The mean nearest-neighbour distance, minimum direct gap, elastic constant C12 and elastic constant C11 of 9 crystals that contain sulfur were calculated with PBE+D4 in CP2K, and the results are collected in the following table.

```
crystal,structure,mean nearest-neighbour distance (Å),minimum direct gap (eV),C12 (GPa),C11 (GPa)
K3SbS4,I-43m,2.676,2.0,6.0,42.18
Li4SeS,R-3m,2.486,3.6,18.4,78.59
In4TeSe2S,P3m1,2.687,0.2,20.3,61.64
Li2S,antifluorite,2.441,4.4,21.0,89.10
In2SeS,P-6m2,2.604,0.4,24.9,70.28
Al2SeS,P-6m2,2.383,2.3,27.8,105.77
ZnHgS2,P-4m2,2.402,0.5,37.7,100.30
CdS,zinc blende,2.552,1.1,52.0,68.90
La2Se2S,P-6m2,2.901,1.4,69.0,75.47
```

- The mean nearest-neighbour distance and the elastic constant C11 tend to move in opposite directions: where the mean nearest-neighbour distance is larger, the elastic constant C11 is usually lower.
- La2Se2S and K3SbS4 go against this tendency. La2Se2S has the larger mean nearest-neighbour distance (2.901 Å against 2.676 Å), yet its elastic constant C11 is higher: 75.47 GPa against 42.18 GPa.
- Of all the crystals in the table, La2Se2S has the largest mean nearest-neighbour distance, 2.901 Å, and Al2SeS the smallest, 2.383 Å.